With PET-MAD-S 1.6 in UPET 0.3.1, the densities were calculated for 16 crystals that contain bismuth. The table collects the results. Unlike the other columns, the mean atomic mass was not calculated but taken from the formula.

```
crystal       structure  density (g/cm³)  mean atomic mass (u)
Cs3BiSbBr9         P3m1              4.4                 103.5
Ba2Cd2BiAsF2     P2_1/m              6.8                 102.7
LaV2BiO8          I-4m2              5.4                  48.1
GaInBiSb            R3m              6.4                 128.8
Cs2CuBiCl6        Fm-3m              4.3                  75.1
GaIn2BiSb2         Imm2              6.1                 125.3
GaBi               R-3m              8.7                 139.4
KNb2BiO6         P4/mmm              6.8                  53.0
SnBi2Te4          I-4m2              7.0                 149.6
CuBiCl4            R-3m              4.8                  69.1
Cd4BiAsCl2         P3m1              5.3                 100.6
CsRe2BiO8         P-3m1              5.2                  70.2
Cs3Bi2Br9         P-3m1              4.6                 109.7
BiSbO4             Cmmm              7.6                  65.8
Cu4BiP3S4            Pm              5.0                  57.0
MgZn3Bi2S        P4/mmm              6.2                  95.8
```

The highest density in the table belongs to GaBi, at 8.7 g/cm³, and the lowest to Cs2CuBiCl6, at 4.3 g/cm³. No clear connection between density and mean atomic mass can be seen in these data. Of the entries, 4 contain caesium. Their mean density is 4.6 g/cm³, while the remaining crystals average 6.3 g/cm³.